# Table of maximum atomic spin moment and gap between filled and empty levels for point defects in crystals that contain zirconium

For 20 point defects in crystals that contain zirconium, the maximum atomic spin moment and gap between filled and empty levels were calculated with HSE06@PBE, using GPAW, and the results are collected in the table. The structures used here had been relaxed beforehand with a different method, PBEsol.

| crystal | crystal structure | defect | max. spin moment of an atom (μB) | gap between filled and empty levels (eV) |
|---|---|---|---|---|
| ZrHf3O8 | I-42m | Li interstitial, cell of 25 atoms | 0.160 | 0.786 |
| Zr3HfS8 | P1 | F interstitial, cell of 25 atoms | 0.155 | 0.791 |
| Zr3Ge3N8 | R3 | Ge vacancy, cell of 27 atoms | 0.180 | 0.821 |
| K2ZrSb2S6 | P-3 | S-on-Sb antisite, cell of 33 atoms | 0.164 | 1.002 |
| Sr2Zr7O16 | R-3 | H interstitial, cell of 26 atoms | 0.105 | 1.010 |
| ZrHfPb2O6 | R3m | H interstitial, cell of 31 atoms | 0.153 | 1.046 |
| ZrHfN2F2 | P-4m2 | F vacancy, cell of 23 atoms | 0.090 | 1.065 |
| ZrSO | P2_13 | N-doped, cell of 24 atoms | 0.231 | 1.348 |
| ZrO2 | P4_2/nmc | Zr vacancy, cell of 23 atoms | 0.411 | 1.605 |
| Zr2WMoO10 | Cm | 10% N | 0.215 | 1.637 |
| ZrHfN2Cl2 | – | In-doped, sheet, cell of 24 atoms | 0.227 | 1.656 |
| BaZrB2O6 | R-3 | Nb-doped, cell of 40 atoms | 0.708 | 1.801 |
| Li8ZrO6 | R-3 | 16.7% N | 0.262 | 1.982 |
| Zr3Si3N8 | R3 | F interstitial, cell of 29 atoms | 0.198 | 2.099 |
| Li4ZrO4 | Cmcm | 12.5% N | 0.273 | 2.230 |
| ZrHfO4 | P2_1/m | Hf vacancy, cell of 23 atoms | 0.686 | 2.250 |
| ZrHfGeSnO8 | I-4 | H interstitial, cell of 25 atoms | 0.208 | 2.471 |
| Zr3GeO8 | Cmmm | N-doped, cell of 24 atoms | 0.283 | 2.508 |
| ZrSi3O8 | C2 | N-doped, cell of 24 atoms | 0.282 | 2.673 |
| ZrSiO4 | I4_1/a | 12.5% N | 0.271 | 2.674 |

The maximum atomic spin moment spans from 0.090 μB for the F vacancy in ZrHfN2F2 to 0.708 μB for Nb-doped BaZrB2O6. In most pairs of crystals, the one with the larger gap between filled and empty levels also has the larger maximum atomic spin moment. The H interstitial in ZrHfGeSnO8 and the Zr vacancy in ZrO2 go against this tendency: the H interstitial in ZrHfGeSnO8 has the larger gap between filled and empty levels (2.471 eV against 1.605 eV), yet its maximum atomic spin moment is smaller, 0.208 μB against 0.411 μB. Close agreement in gap between filled and empty levels between Li4ZrO4 with 12.5% N and the Hf vacancy in ZrHfO4, at 2.230 eV and 2.250 eV, is not matched in maximum atomic spin moment, which comes to 0.273 μB and 0.686 μB respectively.